**Crystals that contain germanium: band gap and effective hole mass**

We calculated band gap and effective hole mass for 19 crystals that contain germanium. The runs used PBE in CP2K. Results are in the table. Geometry relaxation was done with a different method, PBEsol, before these calculations. Note on the mass column: it is taken from the formula and was not calculated.

| crystal | structure | band gap (eV) | mean atomic mass (u) | hole mass (mₑ) |
|---|---|---|---|---|
| MnAg2GeS4 | I-42m | 0.45 | 58.9 | 0.68 |
| Si8Ge3Sn | P1 | 0.47 | 46.8 | 0.17 |
| Si4GeSn | P-1 | 0.50 | 50.6 | 0.17 |
| Zn2GeO3 | Imm2 | 0.93 | 41.9 | 1.36 |
| GeNi2O4 | spinel | 1.00 | 36.3 | 1.58 |
| Zr2HfGeO8 | P-4m2 | 1.10 | 46.8 | 1.28 |
| Ge3SnO8 | Immm | 1.19 | 38.7 | 1.39 |
| ZnGeP2 | I-42d | 1.22 | 50.0 | 0.19 |
| ZrTiGe2O6 | I4mm | 1.58 | 38.0 | 0.65 |
| HfSi2Ge4SnO16 | C2/m | 2.03 | 37.5 | 1.57 |
| Si7GeC8 | P3m1 | 2.20 | 22.8 | 0.64 |
| GeSb2O5 | Cmc2_1 | 2.23 | 49.5 | 2.18 |
| SiGe3O8 | Immm | 2.26 | 31.2 | 1.30 |
| HfSiGe2O8 | Cmmm | 2.30 | 40.0 | 1.73 |
| WGe2O5 | C2/m | 2.72 | 51.1 | 2.80 |
| SiGeO4 | Pmn2_1 | 2.76 | 27.5 | 1.33 |
| Mg2TiGeO6 | R3 | 3.26 | 26.5 | 1.63 |
| ScInSiGeO7 | P1 | 3.38 | 33.9 | 2.16 |
| SiGeO4 | P6_3 | 4.38 | 27.5 | 2.10 |

For crystals that contain oxygen (14 of them), the average effective hole mass is 1.65 mₑ. For the others it is 0.37 mₑ. The trend is positive. Crystals whose effective hole mass is larger usually show a larger band gap. Zn2GeO3 and Si7GeC8 do not fit. With 1.36 mₑ against 0.64 mₑ, Zn2GeO3 has the larger effective hole mass. Its band gap, 0.93 eV, is nonetheless smaller than that of Si7GeC8, 2.20 eV. GeNi2O4 and SiGe3O8 are another exception. GeNi2O4 has the larger effective hole mass (1.58 mₑ against 1.30 mₑ), but its band gap is smaller (1.00 eV against 2.26 eV).

Not every crystal here is known to be possible to make. Some exist only on paper. Calculations of this kind do not settle that.